Here we collect 14 crystals of space group P4/mmm together with their mean nearest-neighbour distance, Fermi velocity, density of states near the Fermi level and density. Every value was calculated with PBE, using Quantum ESPRESSO.

| crystal | mean nearest-neighbour distance (Å) | mean Fermi velocity (×10⁵ m/s) | DOS within 0.2 eV of the Fermi level (states/eV per atom) | density (g/cm³) |
|---|---|---|---|---|
| Al2PtRh | 2.631 | 6.0 | 0.41 | 10.3 |
| CdSnTeSe | 3.019 | 6.6 | 0.22 | 6.4 |
| FeNiIr2 | 2.620 | 3.1 | 1.17 | 15.9 |
| Y2GaAg | 3.120 | 3.4 | 0.68 | 6.3 |
| CdSnTeS | 2.898 | 7.4 | 0.17 | 6.0 |
| NbCo2Ir | 2.640 | 3.2 | 0.81 | 12.8 |
| ZrPdSi2 | 2.779 | 5.3 | 0.46 | 6.6 |
| Ti3Ga | 2.777 | 2.3 | 1.50 | 5.3 |
| NbSiCN | 2.180 | 6.6 | 0.49 | 5.8 |
| ZrNiSi2 | 2.722 | 4.8 | 0.47 | 5.9 |
| AlMo | 2.713 | 6.6 | 0.69 | 6.6 |
| La2ZnPt | 3.193 | 3.9 | 0.92 | 8.7 |
| Na2SeO | 2.551 | 4.1 | 0.70 | 3.5 |
| InSn | 3.195 | 10.9 | 0.50 | 6.9 |

If we sort the crystals by density of states near the Fermi level, their density follows no clear pattern. The density ranges from 3.5 g/cm³ for Na2SeO up to 15.9 g/cm³ for FeNiIr2.